In this exercise we work with 14 crystals that contain bismuth, whose shear modulus, minimum optical phonon frequency and elastic constant C44 were computed at the MACE-MPA-0 level in MACE.

```
crystal,structure,shear modulus (GPa),min. optical phonon at Γ (cm⁻¹),C44 (GPa)
GeBiSbTe4,R3m,8,17,6.91
CuAgBi2O4,P-6m2,19,21,9.34
Sc2BiIO4,P4/mmm,28,-26,9.94
Ba4BiPO,I4mm,16,32,12.35
SrMnPbBi,I4/mmm,15,19,15.26
GaCu2BiO4,P-3m1,22,32,18.29
InCu2Au2Bi,I4mm,19,15,18.50
GaInBi2Se6,P-6m2,9,-56,20.73
CsBiO2,R-3m,31,-96,23.34
LiAgBi2O6,R32,33,-103,43.65
RuBiO3,R3m,43,80,45.20
LaIn2BiO6,P-3m1,45,41,57.46
KSn2BiO6,P4/mmm,74,-144,64.74
Sr2AlBiO6,P4/mmm,84,-79,78.15
```

- Reading down the column, Sr2AlBiO6 has the highest elastic constant C44, 78.15 GPa, and GeBiSbTe4 the lowest, 6.91 GPa.
- Elastic constant C44 and shear modulus tend to move together here, a higher elastic constant C44 mostly coming with a higher shear modulus.
- GaInBi2Se6 runs against this trend. Its elastic constant C44 is higher than that of Sc2BiIO4 (20.73 GPa against 9.94 GPa), yet its shear modulus is lower (9 GPa against 28 GPa).
- The 10 crystals that contain oxygen have a mean elastic constant C44 of 36.25 GPa. The others average 15.35 GPa.

Negative entries in the table of phonon frequencies should be read as imaginary frequencies. Their presence shows that the structure is not stable in the form given.